## Results for crystals that contain niobium: mean nearest-neighbour distance, density and formation energy

This memo covers 14 crystals that contain niobium. For each, mean nearest-neighbour distance, density and formation energy were calculated with r2SCAN, using VASP 6.6.1.

```
crystal              mean nearest-neighbour distance (Å)  density (g/cm³)  formation energy (eV/atom)
NbSi (zinc blende)                                 2.491             4.22                        0.87
YNb (CsCl type)                                    3.130             6.39                        0.65
Nb2MnCo3 (P6_3/mmc)                                2.493             8.72                       -0.08
Nb6AlSb (F4_132)                                   2.696             8.17                       -0.29
TiNbAl5Mo (P4/mmm)                                 2.768             4.91                       -0.32
Nb3B2C (Amm2)                                      1.963             7.12                       -0.41
TiNbSi4 (C2/m)                                     2.491             4.81                       -0.47
Nb6PC5 (P-31m)                                     2.250             7.46                       -0.52
Ta3Nb3P4C2 (P-3m1)                                 2.385             9.22                       -0.53
NbAg3S4 (P-43m)                                    2.419             4.10                       -0.58
Nb8CN7 (C2/m)                                      2.203             8.27                       -1.27
TiTaNbN3 (Imm2)                                    2.138             9.73                       -1.41
Li3NbO4 (Pnma)                                     1.885             3.20                       -2.67
Sr3HfNb2O9 (P4/mmm)                                2.192             6.37                       -3.33
```

NbSi has the highest formation energy in the table, at 0.87 eV/atom. Sr3HfNb2O9 has the lowest, at -3.33 eV/atom. In most cases, a higher formation energy goes with a larger mean nearest-neighbour distance. Compare Nb3B2C and NbAg3S4. Formation energy: -0.41 eV/atom and -0.58 eV/atom. Mean nearest-neighbour distance: 1.963 Å and 2.419 Å. So Nb3B2C has the higher formation energy but the smaller mean nearest-neighbour distance.